Electron affinity, ionisation energy and minimum direct gap of sheets that contain chlorine

I ran 13 sheets that contain chlorine through GPAW at the PBE0@PBE level. The table gives their electron affinity, ionisation energy and minimum direct gap. I didn't relax the structures with the method used here. They had been relaxed with PBE+D3(BJ) beforehand.

| crystal | form | electron affinity (eV) | ionisation energy (eV) | minimum direct gap (eV) |
|---|---|---|---|---|
| MgCl2 | 3 layers | 1.568 | 9.48 | 7.94 |
| AlCl3 | 5 layers | 1.746 | 9.15 | 7.48 |
| MgZnCl4 | single layer | 2.493 | 9.37 | 6.97 |
| MgCdCl4 | 2 layers | 2.980 | 9.31 | 6.33 |
| AlGaCl6 | 2 layers | 3.225 | 9.25 | 6.08 |
| ZnCdCl4 | 3 layers | 3.243 | 9.20 | 5.96 |
| CdCl2 | 2 layers | 3.535 | 9.34 | 5.81 |
| CdBiClO2 | 2 layers | 3.501 | 8.32 | 4.86 |
| LiBiCl4 | single layer | 3.928 | 8.50 | 4.86 |
| LiBiBr2Cl2 | 5 layers | 3.583 | 7.74 | 4.46 |
| HfNCl | single layer | 3.152 | 7.19 | 4.04 |
| GaTeCl | 3 layers | 3.688 | 7.32 | 3.71 |
| NbS2Cl2 | 2 layers | 3.142 | 6.27 | 3.13 |

Ionisation energy and minimum direct gap tend to go together. Where the ionisation energy is higher, the minimum direct gap is usually larger too. The trend breaks for CdCl2 and AlCl3. Their ionisation energies are 9.34 eV and 9.15 eV, their minimum direct gaps 5.81 eV and 7.48 eV. So CdCl2 has the higher ionisation energy but a smaller minimum direct gap. The 3 crystals that contain magnesium have a mean ionisation energy of 9.39 eV. The others average 8.23 eV.